We ran PBEsol calculations in VASP for 11 crystals that contain lanthanum, and the table gives their volume per atom and formation energy. The column for mean atomic mass is taken from the formula, not from the calculations.

```
crystal      structure  mean atomic mass (u)  volume per atom (Å³)  formation energy (eV/atom)
Rb3La2P3          R-3m                  78.4                43.464                       −0.40
K3LaBr6          Fm-3m                  73.6                41.926                       −1.88
K2La2BiSb         Imm2                 114.5                35.482                       −0.45
K2LaScTe4         C2/m                  96.6                34.511                       −1.32
La5Bi3        P6_3/mcm                 165.2                32.928                       −0.86
LaPrCl6            P-6                  61.6                25.228                       −2.41
LaGe3       Cu3Au type                  89.2                20.978                       −0.50
LaZnPt2       P6_3/mmc                 148.6                18.400                       −0.91
Ba2La2CdO6      I4/mmm                  69.2                18.293                       −2.46
LaGa2BiO6        P-3m1                  58.3                13.729                       −2.10
KLaTiBiO6        F-43m                  53.1                13.715                       −2.31
```

Crystals with a higher mean atomic mass mostly have a higher formation energy as well. Compare LaZnPt2 with Rb3La2P3. With 148.6 u, LaZnPt2 has a higher mean atomic mass than Rb3La2P3 (78.4 u), and still its formation energy of −0.91 eV/atom is lower than that of Rb3La2P3, which is −0.40 eV/atom. Likewise, La5Bi3 has a higher mean atomic mass than K2La2BiSb (165.2 u and 114.5 u), but the formation energy of La5Bi3 is lower, at −0.86 eV/atom for La5Bi3 against −0.45 eV/atom for K2La2BiSb.